**Barium-doped crystals: change in volume per atom, distance to the site's neighbours and substitution energy**

This table gives the change in volume per atom, distance to the site's neighbours and substitution energy of 8 barium-doped crystals as calculated with SevenNet-0 in SevenNet.

```
crystal    crystal structure                      defect  change in volume (%)  mean distance to neighbours (Å)  substitution energy (eV)
La2O3                   Ia-3  Ba-doped, cell of 40 atoms                 1.246                             2.69                      3.31
KMgH3       cubic perovskite  Ba-doped, cell of 40 atoms                 0.176                             2.77                     -1.10
SrTiO3      cubic perovskite  Ba-doped, cell of 40 atoms                 0.879                             2.83                      0.34
KLiTa2O6                  R3  Ba-doped, cell of 40 atoms                 2.015                             2.83                     -1.74
CsCdF3      cubic perovskite  Ba-doped, cell of 40 atoms                -0.503                             3.00                     -3.06
CsCl               rock salt  Ba-doped, cell of 32 atoms                 0.411                             3.09                     -1.87
YNbNi2Sn2                R3m  Ba-doped, cell of 24 atoms                 3.920                             3.15                      1.88
Cs2SnCl6               Fm-3m  Ba-doped, cell of 36 atoms                -3.255                             3.54                     -2.01
```

Of all crystals in the table, Ba-doped La2O3 has the highest substitution energy, at 3.31 eV, and Ba-doped CsCdF3 the lowest, at -3.06 eV. The change in volume per atom and the substitution energy move mostly in the same direction: a larger change in volume per atom usually goes with a higher substitution energy. Ba-doped KLiTa2O6 and Ba-doped SrTiO3 go against this tendency: Ba-doped KLiTa2O6 has the larger change in volume per atom (2.015 % against 0.879 %), yet its substitution energy is lower, -1.74 eV against 0.34 eV. The 3 crystals that contain caesium have a mean substitution energy of -2.31 eV, the others one of 0.54 eV. In these calculations the defects carry no charge. The energies assume that atoms are exchanged with the pure elements.